# Comparing elastic constant C11 and estimated Vickers hardness across crystals that contain indium

We used UPET 0.3.1 with PET-OMAD-S to calculate the elastic constant C11 and estimated Vickers hardness of 11 crystals that contain indium. The table shows what came out. Whether all of these crystals can be made is not something these calculations answer, and a few exist only on paper.

```
crystal	structure	C11 (GPa)	estimated Vickers hardness (GPa)
Al2Ga3InN6	P-4m2	325.1	13.4
GaIn2P3	I-4m2	122.1	5.2
AlIn2P3	I-4m2	124.3	5.1
Al3InAs4	R3m	111.6	4.8
InP	zinc blende	90.4	4.8
Ga5InSbAs5	P3m1	105.2	4.7
Ga2In5As7	R3m	93.5	4.0
GaIn4SbAs4	R3m	93.3	3.9
InAs	Pa-3	85.7	3.8
Ga2In4Sb3P3	P3m1	90.3	3.8
AlIn2SbAs2	I-4m2	86.5	3.5
```

When we compare the elastic constant C11 with the estimated Vickers hardness, we see that a higher elastic constant C11 usually comes with a higher estimated Vickers hardness. Ga2In5As7 and InP depart from this pattern. The elastic constant C11 is higher for Ga2In5As7 (93.5 GPa) than for InP (90.4 GPa), yet the estimated Vickers hardness of Ga2In5As7, at 4.0 GPa, is lower than the 4.8 GPa found for InP. Al2Ga3InN6 comes out with the highest estimated Vickers hardness in the table, 13.4 GPa, while AlIn2SbAs2 has the lowest, 3.5 GPa.